For 11 films with (11-20) faces, the work function and density of states near the Fermi level were calculated with PBE using GPAW and are given below. The crystal structures had previously been relaxed with PBEsol.

| crystal | crystal structure | film | work function (eV) | DOS within 0.2 eV of the Fermi level (states/eV per atom) |
|---|---|---|---|---|
| HfSn(11-20) | R-3m | 8.0 Å | 3.640 | 0.513 |
| SrAlGa(11-20) | – | 11 Å, Al at the surface | 3.603 | 0.893 |
| CoRh(11-20) | R-3m | 3.9 Å | 4.276 | 1.704 |
| Ag6Au(11-20) | R-3 | 7.6 Å | 4.106 | 0.249 |
| AuPt(11-20) | WC type | 5.6 Å | 5.242 | 0.856 |
| AuSbTe2(11-20) | R3m | 8.3 Å | 4.718 | 0.581 |
| ZrWN2(11-20) | P-6m2 | 3.6 Å | 3.134 | 0.535 |
| MoP(11-20) | WC type | 6.4 Å | 4.532 | 0.758 |
| Be2GaCo4Ge(11-20) | R-3m | 7.7 Å | 4.625 | 0.775 |
| AlAg(11-20) | R-3m | 5.8 Å | 3.951 | 0.321 |
| TiS(11-20) | WC type | 8.1 Å | 3.643 | 0.861 |

No consistent connection is found here between work function and density of states near the Fermi level. The largest work function in the table is found for AuPt(11-20) (5.242 eV), the smallest for ZrWN2(11-20) (3.134 eV). Crystals that contain gold, 3 in number, average 4.689 eV in work function, while the remaining crystals average 3.925 eV.